Here we look at 13 crystals of four elements. For each one, revPBE calculations in VASP gave the band gap, mean nearest-neighbour distance and density shown in the table.

```
crystal     structure  band gap (eV)  mean nearest-neighbour distance (Å)  density (g/cm³)
Sr3LiTaO6        R-3c           3.89                                2.183            5.544
KLaHf2O6         Amm2           3.57                                2.199            7.289
KScHf2O6         Amm2           3.41                                2.103            6.247
YScGa2O6           R3           3.26                                2.044            5.160
Sr2HfPbO6       Fm-3m           2.13                                2.263            7.194
Hf2Si2PBr        P4mm           0.00                                2.659            7.700
CaLaRu2O6       Fm-3m           0.00                                2.153            6.298
Hg2PbSe2S       P-3m1           0.00                                2.927            8.546
Ti2TaWN2         P4mm           0.00                                2.183           10.747
Hf2Si2PI         P4mm           0.00                                2.694            7.566
ZrSi5Ge3C3         Pm           0.00                                2.078            4.216
Zr2TaWN2         P4mm           0.00                                2.246           10.566
Hf2TaWN2         P4mm           0.00                                2.260           14.107
```

Hg2PbSe2S has the largest mean nearest-neighbour distance, 2.927 Å, and YScGa2O6 the smallest, 2.044 Å. Where the mean nearest-neighbour distance is larger, the density is usually higher too. Not every pair follows this. For Sr2HfPbO6 and Ti2TaWN2 the mean nearest-neighbour distance is 2.263 Å and 2.183 Å, and the density is 7.194 g/cm³ and 10.747 g/cm³, so Sr2HfPbO6 has the larger mean nearest-neighbour distance but the lower density. Hg2PbSe2S is another exception: its mean nearest-neighbour distance is larger than that of Hf2TaWN2 (2.927 Å against 2.260 Å), yet its density is lower (8.546 g/cm³ against 14.107 g/cm³). Keep in mind that revPBE tends to give slightly too large volumes, and therefore slightly too low densities.